The table below lists the calculated volume per atom and density of 11 crystals that contain copper. All values were obtained with PBEsol in SIESTA 5.4.2.

| crystal | structure | volume per atom (Å³) | density (g/cm³) |
|---|---|---|---|
| Zn4CuRe3 | Im-3m | 13.340 | 13.750 |
| Cu2AuSn | Cmcm | 15.635 | 11.756 |
| AlCu2Pt | P-3m1 | 13.294 | 10.903 |
| MgCu4Sn | F-43m | 14.128 | 7.781 |
| ZrAlCu2 | Heusler | 14.666 | 6.943 |
| Al5Ni3Cu2 | C2/m | 12.943 | 5.620 |
| InCuSe2 | P-4m2 | 24.912 | 5.604 |
| InCuSeS | Pmm2 | 22.679 | 5.297 |
| Al4CuRu | P4/mmm | 16.631 | 4.535 |
| LiVCu2S4 | P-42m | 20.992 | 3.097 |
| Ca2Cu | Pnma | 28.910 | 2.751 |

Crystals with a higher density tend to have a smaller volume per atom. Compare Cu2AuSn with Al5Ni3Cu2. The density is higher for Cu2AuSn (11.756 g/cm³ against 5.620 g/cm³), but the volume per atom of Cu2AuSn is larger (15.635 Å³ against 12.943 Å³). Density is the mean atomic mass divided by the volume per atom, so Cu2AuSn can be denser than Al5Ni3Cu2 while taking up more room per atom. Its atoms average 110.69 u, compared with 43.81 u for Al5Ni3Cu2. Al5Ni3Cu2 and InCuSe2 have nearly the same density (5.620 g/cm³ and 5.604 g/cm³), but their volume per atom differs clearly, at 12.943 Å³ and 24.912 Å³.